### Table of formation energy, density and mean nearest-neighbour distance for crystals that contain titanium

We calculated the formation energy, density and mean nearest-neighbour distance of 12 crystals that contain titanium with PET-OMat-S, using UPET. The results are listed below. The mean atomic mass was obtained from the formula and is not an output of the runs.

| crystal | structure | formation energy (eV/atom) | density (g/cm³) | mean nearest-neighbour distance (Å) | mean atomic mass (u) |
|---|---|---|---|---|---|
| Ti6Si2Ge | P-62m | -0.64 | 4.80 | 2.60 | 46.2 |
| Ti3SiC2 | P6_3/mmc | -0.87 | 4.47 | 2.21 | 32.6 |
| Ti2Al5Ag | P2 | -0.16 | 4.24 | 2.77 | 42.3 |
| TiCoSn | P6_3/mmc | -0.32 | 7.95 | 2.63 | 75.2 |
| Li2ScTiRh4 | R-3m | -0.61 | 7.59 | 2.58 | 64.8 |
| TiNbGe2 | Cmmm | -0.33 | 7.09 | 2.63 | 71.5 |
| TiNiW2Ge8 | Pm | -0.04 | 8.95 | 2.58 | 87.9 |
| HfTiCN | R3m | -1.39 | 9.48 | 2.21 | 63.1 |
| TiCo3Ni3W | Pmm2 | -0.22 | 10.41 | 2.51 | 73.1 |
| HfTiB2 | Pmn2_1 | -0.76 | 8.68 | 2.13 | 62.0 |
| TiMoC2 | R-3m | -0.48 | 6.80 | 2.17 | 42.0 |
| HfTiVN3 | C2/c | -1.52 | 8.66 | 2.10 | 53.2 |

Of all entries, TiNiW2Ge8 has the highest formation energy (-0.04 eV/atom) and HfTiVN3 the lowest formation energy (-1.52 eV/atom). Compared pair by pair, the crystal whose formation energy is higher usually has the larger mean nearest-neighbour distance too. The tendency does not hold for TiNiW2Ge8 and TiCoSn. Although TiNiW2Ge8 has a higher formation energy (-0.04 eV/atom against -0.32 eV/atom), its mean nearest-neighbour distance of 2.58 Å is smaller than the 2.63 Å of TiCoSn. For the 3 entries that contain hafnium, the mean formation energy comes to -1.22 eV/atom. The other entries average -0.41 eV/atom.